For 12 point defects in crystals that contain bismuth I give here the maximum shift of a host atom and defect formation energy. The values come from my own calculations with rev-vdW-DF2, run in VASP.

| crystal | crystal structure | defect | max. shift of a host atom (Å) | defect formation energy (eV) |
|---|---|---|---|---|
| SnBiSbTe4 | R3m | Te interstitial, cell of 29 atoms | 1.571 | 2.018 |
| GeBiSbS4 | R3m | Ge vacancy, cell of 27 atoms | 0.906 | 1.059 |
| BiBrO | P4/nmm | O interstitial, cell of 25 atoms | 0.812 | 0.579 |
| BiI | C2/m | I vacancy (site 2 of 2), cell of 23 atoms | 0.372 | 1.098 |
| MnBi2Te4 | R-3m | Mn vacancy, +3% biaxial strain in the (0001) plane, cell of 27 atoms | 0.220 | 0.245 |
| BiSbTe2S | Cm | Sb vacancy (6-fold site), cell of 29 atoms | 0.210 | 2.003 |
| SnBiSbSe4 | R3m | Se-on-Sn antisite, cell of 28 atoms | 0.184 | 1.649 |
| Bi3TeSe2 | P3m1 | Se-on-Bi antisite (site 6 of 6), cell of 36 atoms | 0.117 | 1.763 |
| GeBiSbTe4 | R3m | Sb-on-Bi antisite, cell of 28 atoms | 0.100 | 0.203 |
| GeBiSb3Te7 | P3m1 | Sb-on-Te antisite (site 4 of 7), cell of 36 atoms | 0.087 | 0.830 |
| PbBi2Te4 | R3m | Bi-on-Pb antisite, cell of 28 atoms | 0.085 | 0.501 |
| BiClO | P4/nmm | Cl vacancy, cell of 23 atoms | 0.063 | 3.514 |

Knowing the maximum shift of a host atom of a crystal in this table tells little about its defect formation energy. No crystal here exceeds the maximum shift of a host atom of the Te interstitial in SnBiSbTe4, which is 1.571 Å, and none falls below that of the Cl vacancy in BiClO, which is 0.063 Å.